This table covers 10 crystals of space group I-4 that contain tellurium. The columns give bulk modulus, lattice parameter a and maximum zone-centre phonon frequency without LO shift, calculated with PET-OMAD-S using UPET.

| crystal | bulk modulus (GPa) | a (Å) | max. phonon at Γ, no LO shift (cm⁻¹) |
|---|---|---|---|
| GaCu2BTe4 | 63.7 | 5.82 | 496 |
| CdCu2GeTe4 | 51.0 | 6.09 | 202 |
| GaCuBTe4 | 43.1 | 5.48 | 558 |
| Al2CdTe4 | 29.0 | 6.13 | 332 |
| AlGaHgTe4 | 28.5 | 6.10 | 326 |
| AlTlHgTe4 | 27.0 | 6.10 | 313 |
| Li2CdSiTe4 | 27.0 | 6.37 | 355 |
| AlHgBiTe4 | 25.6 | 6.16 | 303 |
| In2HgTe4 | 22.9 | 6.24 | 173 |
| HfSnTe4 | 14.0 | 6.20 | 193 |

The largest lattice parameter a belongs to Li2CdSiTe4. The smallest belongs to GaCuBTe4. As a tendency, a higher bulk modulus goes with a smaller lattice parameter a. One exception involves Li2CdSiTe4 and HfSnTe4. Of the two, Li2CdSiTe4 has the higher bulk modulus, 27.0 GPa to 14.0 GPa. Its lattice parameter a, at 6.37 Å, is larger than the 6.20 Å of HfSnTe4. Averaged over the 3 crystals that contain copper, the lattice parameter a is 5.80 Å. The remaining crystals give 6.19 Å.